Below are HISS results for 16 point defects in crystals that contain oxygen. The calculations were run in the unnamed plane-wave code and give the maximum atomic spin moment and maximum gap near the Fermi level of each crystal. The geometries used here come from an earlier relaxation with r2SCAN.

```json
[
  {"crystal": "Ba2LaRuO6", "crystal structure": "P-1", "defect": "S-doped, cell of 40 atoms", "max. spin moment of an atom (μB)": 2.0, "max. gap near the Fermi level (eV)": 2.63},
  {"crystal": "Sr3GeO5", "crystal structure": "P-43m", "defect": "Al-doped, cell of 36 atoms", "max. spin moment of an atom (μB)": 0.3, "max. gap near the Fermi level (eV)": 4.19},
  {"crystal": "SiO2", "crystal structure": "P4_12_12", "defect": "Pt-doped, cell of 24 atoms", "max. spin moment of an atom (μB)": 0.9, "max. gap near the Fermi level (eV)": 3.38},
  {"crystal": "Sr3V2O8", "crystal structure": "R-3m", "defect": "Hf-doped, cell of 26 atoms", "max. spin moment of an atom (μB)": 0.3, "max. gap near the Fermi level (eV)": 4.66},
  {"crystal": "Ba3ZnN2O", "crystal structure": "P4/mmm", "defect": "Si-doped, cell of 28 atoms", "max. spin moment of an atom (μB)": 0.2, "max. gap near the Fermi level (eV)": 0.99},
  {"crystal": "ScNbO4", "crystal structure": "P2/c", "defect": "Ge-doped, cell of 48 atoms", "max. spin moment of an atom (μB)": 0.4, "max. gap near the Fermi level (eV)": 4.18},
  {"crystal": "BaY2O4", "crystal structure": "spinel", "defect": "Ba vacancy, cell of 27 atoms", "max. spin moment of an atom (μB)": 0.5, "max. gap near the Fermi level (eV)": 3.14},
  {"crystal": "SrSiO3", "crystal structure": "C2/c", "defect": "In-doped, cell of 30 atoms", "max. spin moment of an atom (μB)": 0.4, "max. gap near the Fermi level (eV)": 4.91},
  {"crystal": "ZnGeO3", "crystal structure": "Pnma", "defect": "In-doped, cell of 40 atoms", "max. spin moment of an atom (μB)": 0.2, "max. gap near the Fermi level (eV)": 4.27},
  {"crystal": "TiAl2O5", "crystal structure": "Cmcm", "defect": "Cd-doped, cell of 48 atoms", "max. spin moment of an atom (μB)": 0.3, "max. gap near the Fermi level (eV)": 3.94},
  {"crystal": "BaGeB2O6", "crystal structure": "R-3", "defect": "Al-doped, cell of 70 atoms", "max. spin moment of an atom (μB)": 0.1, "max. gap near the Fermi level (eV)": 6.23},
  {"crystal": "BeO", "crystal structure": "wurtzite", "defect": "H-doped, cell of 72 atoms", "max. spin moment of an atom (μB)": 0.1, "max. gap near the Fermi level (eV)": 6.24},
  {"crystal": "NiMoO4", "crystal structure": "P2/c", "defect": "Cr-doped, cell of 24 atoms", "max. spin moment of an atom (μB)": 2.6, "max. gap near the Fermi level (eV)": 2.69},
  {"crystal": "CoMoTeO6", "crystal structure": "–", "defect": "Mo vacancy, sheet, cell of 35 atoms", "max. spin moment of an atom (μB)": 2.7, "max. gap near the Fermi level (eV)": 3.91},
  {"crystal": "Ta2O5", "crystal structure": "Cmmm", "defect": "C-doped, cell of 28 atoms", "max. spin moment of an atom (μB)": 1.1, "max. gap near the Fermi level (eV)": 2.87},
  {"crystal": "CaCl2O4", "crystal structure": "–", "defect": "Ca vacancy, sheet, cell of 27 atoms", "max. spin moment of an atom (μB)": 0.1, "max. gap near the Fermi level (eV)": 4.71}
]
```

Of all crystals listed, H-doped BeO has the largest maximum gap near the Fermi level (6.24 eV). Si-doped Ba3ZnN2O has the smallest maximum gap near the Fermi level (0.99 eV). There is an inverse tendency between maximum gap near the Fermi level and maximum atomic spin moment. Crystals with a larger maximum gap near the Fermi level mostly show a smaller maximum atomic spin moment. The Mo vacancy in CoMoTeO6 and Si-doped Ba3ZnN2O run against this trend. The Mo vacancy in CoMoTeO6 has the larger maximum gap near the Fermi level (3.91 eV against 0.99 eV). Yet its maximum atomic spin moment is larger, at 2.7 μB against 0.2 μB. The maximum gap near the Fermi level of Cd-doped TiAl2O5 (3.94 eV) is close to that of the Mo vacancy in CoMoTeO6 (3.91 eV). The maximum atomic spin moment, however, is 0.3 μB for Cd-doped TiAl2O5 and 2.7 μB for the Mo vacancy in CoMoTeO6. The mean maximum gap near the Fermi level is 4.90 eV for the 3 crystals that contain germanium. It is 3.71 eV for all other crystals listed.